For 7 films that contain titanium, work function and density of states near the Fermi level were computed. The method was LDA, and the program was Quantum ESPRESSO. The table shows the results.

```
crystal        crystal structure                     film  work function (eV)  DOS within 0.2 eV of the Fermi level (states/eV per atom)
Ti2Al3Si(001)                  –  12 Å, Si at the surface                4.15                                                       0.53
TiSiGe(010)                 Fdd2                   10.7 Å                4.15                                                       0.66
TiAl2(001)                     –  12 Å, Al at the surface                4.48                                                       0.46
TiNb2Al9(100)               C2/m                    6.8 Å                4.53                                                       0.65
TiAl3(100)                I4/mmm                    7.6 Å                4.55                                                       0.74
TiMo(010)                   Cmme                    4.5 Å                4.80                                                       1.72
TiRu(110)              CsCl type                    8.6 Å                4.85                                                       0.73
```

Sorted by density of states near the Fermi level, the crystals show a mostly rising work function. A crystal with a higher density of states near the Fermi level usually has a larger work function. Compare TiSiGe(010) and TiAl2(001). For TiSiGe(010), the density of states near the Fermi level is 0.66 states/eV per atom, for TiAl2(001) it is 0.46 states/eV per atom. So the density of states near the Fermi level of TiSiGe(010) is higher. But the work function of TiSiGe(010), 4.15 eV, is smaller than that of TiAl2(001), 4.48 eV.